**Crystals of space group P3m1: mean nearest-neighbour distance, effective hole mass and minimum direct gap**

For 8 crystals of space group P3m1, the mean nearest-neighbour distance, effective hole mass and minimum direct gap were calculated with r2SCAN in GPAW 26.7.0. The results are listed in the table below.

```
crystal     mean nearest-neighbour distance (Å)  hole mass (mₑ)  minimum direct gap (eV)
GaAlN2                                    1.911           0.700                    3.386
B3AsP2                                    1.975           0.250                    2.929
GaB2P3                                    2.028           0.281                    1.409
B3Sb2As                                   2.165           0.205                    1.242
SiGe11                                    2.443           0.066                    0.481
Mg3Zn3Te5S                                2.616           0.380                    1.891
Cd6Te3Se2S                                2.684           0.253                    0.539
MgSnTeSe                                  2.734           0.155                    0.506
```

No crystal in the table exceeds the mean nearest-neighbour distance of MgSnTeSe, which is 2.734 Å, and none falls below that of GaAlN2, which is 1.911 Å. Crystals with a larger minimum direct gap tend to have a smaller mean nearest-neighbour distance.

Compare Mg3Zn3Te5S (minimum direct gap 1.891 eV, mean nearest-neighbour distance 2.616 Å) with B3Sb2As (minimum direct gap 1.242 eV, mean nearest-neighbour distance 2.165 Å). The minimum direct gap is larger for Mg3Zn3Te5S, but the mean nearest-neighbour distance is larger, contrary to the tendency. Likewise, Cd6Te3Se2S has a larger minimum direct gap than SiGe11 (0.539 eV versus 0.481 eV), while the mean nearest-neighbour distance of Cd6Te3Se2S is larger (2.684 Å versus 2.443 Å).